## Lattice parameter a, estimated Vickers hardness and elastic constant C12 for a set of crystals of space group R3m that contain phosphorus

I calculated lattice parameter a, estimated Vickers hardness and elastic constant C12 for 11 crystals of space group R3m that contain phosphorus with MACE-MPA-0+D3(BJ), using MACE. The results are collected in the table below.

```
crystal	a (Å)	estimated Vickers hardness (GPa)	C12 (GPa)
In5Sb2AsP2	4.384	2.7	41
In2AsP	4.255	3.6	49
Al4GaSb4P	4.226	4.0	46
Al3In2As3P2	4.057	4.5	57
Al4SbAsP2	3.973	5.2	62
Al2GaIn4P7	4.042	5.3	58
Al5As3P2	3.937	5.6	68
Ga4InP5	3.918	5.7	54
Al2AsP	3.919	5.8	70
Ga2AsP	3.931	6.1	54
Ga3BP4	3.682	6.4	69
```

The highest elastic constant C12 in the table belongs to Al2AsP (70 GPa), the lowest to In5Sb2AsP2 (41 GPa). The elastic constant C12 and the lattice parameter a tend to move in opposite directions: a higher elastic constant C12 usually comes with a smaller lattice parameter a. This does not hold for Al4SbAsP2 and Ga4InP5. Although Al4SbAsP2 has the higher elastic constant C12 (62 GPa against 54 GPa), its lattice parameter a of 3.973 Å is larger than that of Ga4InP5, 3.918 Å. Down the group, the elastic constant C12 drops from one member to the next: Al2AsP 70 GPa, Ga2AsP 54 GPa, In2AsP 49 GPa. Averaged over the 3 crystals that contain antimony, the elastic constant C12 is 50 GPa, against 60 GPa for the remaining ones.